Calculated electron affinity and ionisation energy of films that contain aluminium

For 14 films that contain aluminium, the table gives the electron affinity and ionisation energy as we calculate them with PBE+D3(BJ), using GPAW 26.7.0. We relax the crystal structures with PBEsol before these calculations.

| crystal | crystal structure | film | electron affinity (eV) | ionisation energy (eV) |
|---|---|---|---|---|
| AlP(110) | zinc blende | 5.8 Å | 5.188 | 5.6 |
| AlGaO3(11-20) | R3c | 9.8 Å | 4.743 | 7.1 |
| Al2PN(11-20) | R3m | 5.2 Å | 4.365 | 5.2 |
| GaAlAs2(11-20) | R3m | 14.0 Å | 4.327 | 5.1 |
| Al3GaO6(11-20) | R-3 | 7.3 Å | 4.298 | 7.3 |
| AlGa2Sb3(100) | Imm2 | 8.7 Å | 3.989 | 4.6 |
| AlIn2SbAs2(11-20) | P3m1 | 8.7 Å | 3.917 | 4.9 |
| GaAlSb2(11-20) | R3m | 8.7 Å | 3.845 | 4.5 |
| AlGaSbP(11-20) | P3m1 | 8.2 Å | 3.818 | 5.1 |
| AlN(110) | rock salt | 5.7 Å | 3.791 | 4.6 |
| GaAlN2(11-20) | P3m1 | 4.7 Å | 3.786 | 5.5 |
| Al3GaP4(010) | Cm | 7.7 Å | 3.776 | 5.7 |
| Al2GaAs2P(11-20) | P3m1 | 4.0 Å | 3.707 | 5.6 |
| Al2O3(0001) | R-3c | 8.7 Å | 1.752 | 6.6 |

We find no clear link between electron affinity and ionisation energy here. With almost equal electron affinity, 4.327 eV for GaAlAs2(11-20) and 4.298 eV for Al3GaO6(11-20), the two crystals still differ clearly in ionisation energy (5.1 eV and 7.3 eV). The electron affinity ranges from 1.752 eV for Al2O3(0001) to 5.188 eV for AlP(110).